### Computed elastic constant C44 and mean nearest-neighbour distance for a set of crystals that contain silicon

This entry collects elastic constant C44 and mean nearest-neighbour distance for 10 crystals that contain silicon. The values come from SevenNet-l3i5 calculations carried out in SevenNet 0.13.0.

| crystal | structure | C44 (GPa) | mean nearest-neighbour distance (Å) |
|---|---|---|---|
| SrZnAlSi2 | P3m1 | 14 | 2.6532 |
| LaSiGe | I-4m2 | 15 | 2.7039 |
| Si2Sn3C | I-4m2 | 33 | 2.4398 |
| RuMoSi | half-Heusler | 37 | 2.5023 |
| Co4SiGe3 | R3 | 45 | 2.3527 |
| Co3PdSi4 | R3 | 45 | 2.3420 |
| SiO2 | P3_221 | 50 | 1.6254 |
| Ta3Si | Pm-3n | 75 | 2.6301 |
| Ti3Mo3Si2C4 | P-3m1 | 94 | 2.2150 |
| SiC | R3m | 107 | 1.8952 |

On the whole, the mean nearest-neighbour distance tends to be smaller where the elastic constant C44 is higher. The tendency does not hold for Ta3Si and Co4SiGe3. Although Ta3Si has a higher elastic constant C44 (75 GPa, against 45 GPa for Co4SiGe3), its mean nearest-neighbour distance of 2.6301 Å is larger than the 2.3527 Å of Co4SiGe3. Likewise, Ti3Mo3Si2C4 has a higher elastic constant C44 than SiO2 (94 GPa and 50 GPa respectively), although its mean nearest-neighbour distance, 2.2150 Å, is larger than the 1.6254 Å found for SiO2. The elastic constant C44 is highest for SiC, at 107 GPa, and lowest for SrZnAlSi2, at 14 GPa.